Results for sheets that contain titanium: mean nearest-neighbour distance, layer spacing, density of states near the Fermi level and maximum atomic spin moment

This memo covers 7 sheets that contain titanium. For each, mean nearest-neighbour distance, layer spacing, density of states near the Fermi level and maximum atomic spin moment were calculated with PBE+D3(BJ), using VASP.

\begin{tabular}{lrrrr}
\hline
crystal & mean nearest-neighbour distance (Å) & layer spacing (Å) & DOS within 0.2 eV of the Fermi level (states/eV per atom) & max. spin moment of an atom (μB) \\
\hline
TiBr3 & 2.543 & 6.250 & 0.73 & 0.846 \\
TiPS3 & 2.143 & 6.126 & 0.45 & 0.533 \\
TiCl3 & 2.412 & 5.899 & 0.67 & 0.835 \\
TiVTe4 & 2.710 & 6.445 & 0.57 & 1.217 \\
Ti2Br3Cl3 & 2.447 & 6.197 & 0.73 & 0.860 \\
TiVTe2Se2 & 2.572 & 6.259 & 0.54 & 1.254 \\
TiVS4 & 2.360 & 5.594 & 0.56 & 0.450 \\
\hline
\end{tabular}

The maximum atomic spin moment of TiVTe2Se2 is the largest in the set (1.254 μB). The maximum atomic spin moment of TiVS4 is the smallest (0.450 μB). The trend is positive. Crystals whose maximum atomic spin moment is larger usually show a larger layer spacing. Compare TiCl3 and TiPS3. Maximum atomic spin moment: 0.835 μB and 0.533 μB. Layer spacing: 5.899 Å and 6.126 Å. So TiCl3 has the larger maximum atomic spin moment but the smaller layer spacing.